Computed lattice parameter c and elastic constant C33 for a set of crystals of space group P312

For 10 crystals of space group P312, the lattice parameter c and elastic constant C33 are given in the following table. The values were obtained from calculations with PBEsol in VASP.

| crystal | c (Å) | C33 (GPa) |
|---|---|---|
| LiMgAlF6 | 4.39 | 147 |
| GaBiSO6 | 4.90 | 221 |
| GaWBiO6 | 4.94 | 166 |
| GaBiSeO6 | 4.96 | 197 |
| GaBiTeO6 | 4.99 | 177 |
| CaBiAsO6 | 5.02 | 112 |
| SrMnWO6 | 5.35 | 118 |
| BaNaVF6 | 5.37 | 66 |
| BaTaSbO6 | 5.69 | 94 |
| BaBiAsO6 | 5.73 | 107 |

The elastic constant C33 ranges from 66 GPa for BaNaVF6 to 221 GPa for GaBiSO6. In general, the elastic constant C33 tends to be lower where the lattice parameter c is larger. This is a tendency, not a strict rule.

An exception to this tendency is formed by GaBiSeO6 and LiMgAlF6. The lattice parameter c of GaBiSeO6 is larger (4.96 Å against 4.39 Å), yet its elastic constant C33 (197 GPa) is higher than that of LiMgAlF6 (147 GPa). A second case of this kind is given by BaBiAsO6 and BaNaVF6. The lattice parameter c is 5.73 Å for BaBiAsO6 and 5.37 Å for BaNaVF6, so it is larger for BaBiAsO6. The elastic constant C33, however, is 107 GPa for BaBiAsO6 and 66 GPa for BaNaVF6, which means that it is higher for BaBiAsO6. The series GaBiSO6 221 GPa, GaBiSeO6 197 GPa, GaBiTeO6 177 GPa shows what happens when one element is moved down its group of the periodic table: the elastic constant C33 decreases at every step.